## Computed mean nearest-neighbour distance and lattice parameter c for a set of crystals of space group R3m that contain chlorine

The table below collects the calculated mean nearest-neighbour distance and lattice parameter c of 7 crystals of space group R3m that contain chlorine, obtained with vdW-DF-cx in SIESTA 5.4.2. The mean atomic mass is given by the chemical formula alone and was not calculated.

\begin{tabular}{lrrr}
\hline
crystal & mean nearest-neighbour distance (Å) & c (Å) & mean atomic mass (u) \\
\hline
NiAgAsCl & 2.418 & 23.004 & 69 \\
KAlNCl & 2.176 & 22.979 & 29 \\
PdBrCl & 2.561 & 16.662 & 74 \\
Cd2PCl & 2.548 & 20.522 & 73 \\
Mg2PCl & 2.497 & 19.336 & 29 \\
AlInPCl & 2.602 & 23.951 & 52 \\
AlAgPCl & 2.560 & 19.340 & 50 \\
\hline
\end{tabular}

In this table the lattice parameter c and the mean atomic mass show no clear relation. Splitting the table, the 3 crystals that contain aluminium average 22.090 Å in lattice parameter c, and the rest 19.881 Å.

Although NiAgAsCl and KAlNCl are almost alike in lattice parameter c, at 23.004 Å and 22.979 Å, their mean atomic masses of 69 u and 29 u are clearly apart. Across the table, the lattice parameter c is largest for AlInPCl (23.951 Å) and smallest for PdBrCl (16.662 Å).